Crystals of space group R-3c: density and mean nearest-neighbour distance

The density and mean nearest-neighbour distance given here for 14 crystals of space group R-3c are calculated values, obtained with PET-OMat-S+D3(BJ) in UPET. No calculation is involved in the mean atomic mass, which is given by the formula of each crystal.

```
crystal    density (g/cm³)  mean atomic mass (u)  mean nearest-neighbour distance (Å)
Al2O3                 3.94                 20.39                               1.8617
LaAlO3                6.52                 42.78                               2.0223
Y2O3                  5.18                 45.16                               2.2294
Sc2O3                 3.91                 27.58                               2.0645
In2S3                 4.88                 65.16                               2.5619
Cs6Cl4O               3.72                 86.84                               3.0988
Ga2O3                 6.27                 37.49                               1.9426
Na2Sb4O11             5.76                 41.71                               2.0548
Rh2O3                 7.93                 50.76                               2.0341
In2O3                 7.07                 55.53                               2.1454
AlCl3                 2.76                 33.33                               2.3410
GaF3                  4.41                 31.68                               1.9191
Ba4HfO6               6.74                 74.89                               2.3632
AlInSe3               5.57                 75.74                               2.5500
```

With 3.0988 Å, the mean nearest-neighbour distance of Cs6Cl4O is the largest in the table. That of Al2O3, 1.8617 Å, is the smallest. Crystals with a larger mean nearest-neighbour distance tend to have a higher mean atomic mass as well. The tendency is not followed by AlCl3 and Rh2O3. Although the mean nearest-neighbour distance of AlCl3 is larger (2.3410 Å against 2.0341 Å), its mean atomic mass is lower than that of Rh2O3 (33.33 u against 50.76 u). In the series Al2O3 1.8617 Å, Ga2O3 1.9426 Å, In2O3 2.1454 Å, one element is replaced by the next one down its group, and the mean nearest-neighbour distance rises at each step.